**Crystals that contain cadmium: mean nearest-neighbour distance and density**

Calculated values (PET-OMat-S, UPET) of the mean nearest-neighbour distance and density for 15 crystals that contain cadmium follow. The mean atomic mass is not a calculated result. It follows from the formula.

| crystal | structure | mean nearest-neighbour distance (Å) | mean atomic mass (u) | density (g/cm³) |
|---|---|---|---|---|
| SmCd | CsCl type | 3.30 | 131.38 | 7.9 |
| Li2CdPb | F-43m | 3.03 | 83.37 | 6.4 |
| Ca2CdPd | Amm2 | 3.00 | 74.75 | 4.6 |
| Cd8Te7S | Pmmm | 2.95 | 114.03 | 6.8 |
| Zn3Cd | I4/mmm | 2.90 | 77.14 | 7.4 |
| MgCd3Te4 | Pm | 2.84 | 108.99 | 5.0 |
| CaCd2P2 | P-3m1 | 2.71 | 65.37 | 4.8 |
| Cd6Se5S | P3m1 | 2.66 | 91.78 | 5.2 |
| MgCdSe2 | Pmc2_1 | 2.62 | 73.66 | 4.3 |
| CdNiAg3Se4 | P-43m | 2.56 | 90.07 | 5.9 |
| ZnCd3S4 | Cm | 2.47 | 66.36 | 4.5 |
| ZnCdSeS | Pm | 2.45 | 72.21 | 4.8 |
| Zn2Cd3S5 | R3m | 2.45 | 62.83 | 4.4 |
| RbKCd2F6 | Fm-3m | 2.43 | 46.34 | 4.3 |
| CdRuP2 | R3m | 2.32 | 68.86 | 5.4 |

The tendency is clear but not strict: a larger mean nearest-neighbour distance usually means a higher mean atomic mass. An exception: Ca2CdPd, with mean nearest-neighbour distance 3.00 Å, has a mean atomic mass of 74.75 u, while Cd6Se5S, with mean nearest-neighbour distance 2.66 Å, has 91.78 u. So Ca2CdPd has the larger mean nearest-neighbour distance, but its mean atomic mass is lower. The trend fails for Li2CdPb and MgCd3Te4 as well: although Li2CdPb has the larger mean nearest-neighbour distance of the two (3.03 Å, compared with 2.84 Å for MgCd3Te4), its mean atomic mass of 83.37 u is lower than the 108.99 u of MgCd3Te4. Mean nearest-neighbour distance ranges from 2.32 Å for CdRuP2 to 3.30 Å for SmCd.